Computed Young's modulus, longitudinal speed of sound and maximum zone-centre phonon frequency without LO shift for crystals with the zinc-blende structure

Using VASP at the RPBE level, I obtained the Young's modulus, longitudinal speed of sound and maximum zone-centre phonon frequency without LO shift of 6 crystals with the zinc-blende structure, as listed below.

| crystal | Young's modulus (GPa) | longitudinal speed of sound (km/s) | max. phonon at Γ, no LO shift (cm⁻¹) |
|---|---|---|---|
| SnC | 200 | 5.9 | 525.55 |
| InP | 77 | 4.6 | 274.28 |
| SiC | 426 | 12.0 | 767.59 |
| InSb | 46 | 3.3 | 157.91 |
| GaAs | 91 | 4.5 | 243.55 |
| AlP | 118 | 7.9 | 420.31 |

Among these crystals, the Young's modulus of SiC is highest, at 426 GPa, while that of InSb is lowest, at 46 GPa. Crystals with a higher Young's modulus mostly have a higher maximum zone-centre phonon frequency without LO shift as well. The tendency does not hold for GaAs and InP: although the Young's modulus of GaAs (91 GPa) is higher than that of InP (77 GPa), the maximum zone-centre phonon frequency without LO shift of GaAs (243.55 cm⁻¹) is lower than that of InP (274.28 cm⁻¹).